Notes on minimum optical phonon frequency and bulk modulus in crystals that contain niobium

For each of 9 crystals that contain niobium, the minimum optical phonon frequency and bulk modulus were calculated with PET-MAD-S 1.6, using UPET, and are entered in the table.

```
crystal     structure  min. optical phonon at Γ (cm⁻¹)  bulk modulus (GPa)
Zr2NbRuN4        Cmmm                             −143               253.6
NbInS2O2         Cmmm                              −73               124.6
LuNb4AgO12        P-1                               39                57.8
TaNb5Sb6           Cm                               60               114.5
Ta5Nb            P2/m                               62               130.4
HfTa2NbC4          Cm                               89               251.2
TaNbP2             Cm                               90               169.9
TaNbAsN            Cm                              126               216.0
Nb4AsP3            Cm                              153               166.4
```

Of all entries, Nb4AsP3 shows the highest minimum optical phonon frequency (153 cm⁻¹) and Zr2NbRuN4 the lowest (−143 cm⁻¹). Plotted against the bulk modulus, the minimum optical phonon frequency would show no clear pattern for these entries. Similar bulk modulus, different minimum optical phonon frequency: Zr2NbRuN4 has 253.6 GPa and −143 cm⁻¹, HfTa2NbC4 has 251.2 GPa and 89 cm⁻¹. Any negative frequency in the table above is an imaginary mode, so the structure is not stable as it stands.